The following table presents calculated values of the band gap, mean nearest-neighbour distance and electron affinity for 7 films with (110) faces that contain arsenic. The calculations were performed in GPAW 26.7.0 with LDA.

| crystal | crystal structure | film | band gap (eV) | mean nearest-neighbour distance (Å) | electron affinity (eV) |
|---|---|---|---|---|---|
| B5As2P3(110) | – | 8 Å, As at the surface | 0.295 | 1.92 | 5.1 |
| Zn2Ge2As3P(110) | – | 8 Å, P at the surface | 0.379 | 2.34 | 4.9 |
| ZnGeAs2(110) | I-42d | 7.9 Å | 0.303 | 2.38 | 4.8 |
| GaAs(110) | Pa-3 | 9.7 Å | 0.344 | 2.42 | 4.5 |
| AlAs(110) | zinc blende | 8.0 Å | 1.073 | 2.42 | 4.5 |
| Ga2AsP(110) | – | 8 Å, As at the surface | 0.909 | 2.35 | 4.3 |
| Ga2SbAs(110) | – | 8 Å, Sb at the surface | 0.508 | 2.46 | 4.2 |

Crystals with a larger band gap tend to have a smaller electron affinity, although the relation is not strict. The tendency does not hold for AlAs(110) and Ga2SbAs(110). The band gap is 1.073 eV for AlAs(110) and 0.508 eV for Ga2SbAs(110), but the electron affinity of AlAs(110), 4.5 eV, is larger than the 4.2 eV of Ga2SbAs(110). Of the crystals in the table, AlAs(110) has the largest band gap (1.073 eV) and B5As2P3(110) the smallest (0.295 eV).